A comparison of minimum direct gaps across crystals that contain cadmium

Calculations with AM05 in VASP provide the minimum direct gaps of 18 crystals that contain cadmium, which are set out in the table below. Before these calculations were carried out, the crystal structures had been relaxed with a different method, PBEsol. Unlike the other columns, the mean atomic mass is not calculated but simply follows from the formula of each crystal.

| crystal | structure | minimum direct gap (eV) | mean atomic mass (u) |
|---|---|---|---|
| HfCdB2O6 | R-3 | 4.54 | 41 |
| CdPbSb4O12 | P-31m | 2.32 | 55 |
| Mg2ZnCdO4 | P4mm | 2.20 | 36 |
| Be2CdTe3 | C222 | 1.58 | 86 |
| MgCd2Se2S | Cmc2_1 | 1.49 | 73 |
| CdPbS2 | Cm | 1.46 | 96 |
| ZnCd3S4 | Cm | 1.34 | 66 |
| CdPbSeS | R3m | 1.28 | 108 |
| CdPbTe2 | Cm | 1.25 | 144 |
| ZnCdSeS | P3m1 | 1.25 | 72 |
| CdS | wurtzite | 1.22 | 72 |
| CdTe | wurtzite | 0.77 | 120 |
| Cd2SeS | R3m | 0.73 | 84 |
| Cd3Te2Se | I-4m2 | 0.59 | 112 |
| CdHg2Te3 | C2 | 0.57 | 149 |
| Cd4TeS3 | Cm | 0.48 | 84 |
| Zn2CdTe3 | C222 | 0.41 | 104 |
| CdTe | P3_121 | 0.24 | 120 |

As a rough tendency, rather than a strict rule, the minimum direct gap is smaller for those crystals whose mean atomic mass is higher. An exception can be seen in CdPbTe2 compared with Cd4TeS3, since CdPbTe2 has a higher mean atomic mass (144 u as opposed to 84 u) but a larger minimum direct gap (1.25 eV as opposed to 0.48 eV). The mean minimum direct gap is 3.02 eV among the 3 crystals that contain oxygen and 0.98 eV among those that do not. Of all the crystals listed, HfCdB2O6 shows the largest minimum direct gap (4.54 eV), while the smallest minimum direct gap belongs to CdTe (P3_121) (0.24 eV).

Calculations like these leave open whether all of the crystals can be produced, and a number of them have so far existed only on paper.